Results for crystals that contain barium: minimum direct gap and density

The table below lists the minimum direct gap and density of 12 crystals that contain barium, all of which I calculated with LDA in Quantum ESPRESSO.

| crystal | minimum direct gap (eV) | density (g/cm³) |
|---|---|---|
| BaBeSe2 (P3m1) | 1.44 | 4.613 |
| BaBeTe2 (P3m1) | 1.02 | 4.927 |
| Ba2NCl (R-3m) | 0.77 | 5.168 |
| Ba2RuH6 (Fm-3m) | 2.02 | 5.186 |
| Ba2SO (R-3m) | 1.86 | 5.342 |
| Ba2ZrTiO6 (Fm-3m) | 2.38 | 6.394 |
| BaCuSeF (P4/nmm) | 1.27 | 6.516 |
| Ba2SnO4 (I4/mmm) | 3.29 | 6.839 |
| Ba2ZrPbO6 (I4/m) | 2.44 | 7.578 |
| Ba4Sn5PbO15 (P4/mmm) | 1.68 | 7.782 |
| Ba2TaAlO6 (Fm-3m) | 3.63 | 7.826 |
| Ba2TaBiO6 (Fm-3m) | 2.55 | 8.252 |

I found the highest density for Ba2TaBiO6, at 8.252 g/cm³, while the lowest belongs to BaBeSe2, at 4.613 g/cm³. There is a rough trend in the table. The crystals with a larger minimum direct gap usually also have a higher density. An example that breaks the pattern is Ba2RuH6 compared with BaCuSeF. Its minimum direct gap (2.02 eV) is larger than that of BaCuSeF (1.27 eV), and still its density (5.186 g/cm³) is lower than the 6.516 g/cm³ of BaCuSeF. A further exception in my data is Ba2ZrTiO6 compared with Ba4Sn5PbO15. Although the minimum direct gap of Ba2ZrTiO6 is larger (2.38 eV, against 1.68 eV for Ba4Sn5PbO15), its density is lower, at 6.394 g/cm³ compared with 7.782 g/cm³. I split the table into the 7 crystals that contain oxygen and the rest. The first group has a mean density of 7.145 g/cm³, the second one of 5.282 g/cm³.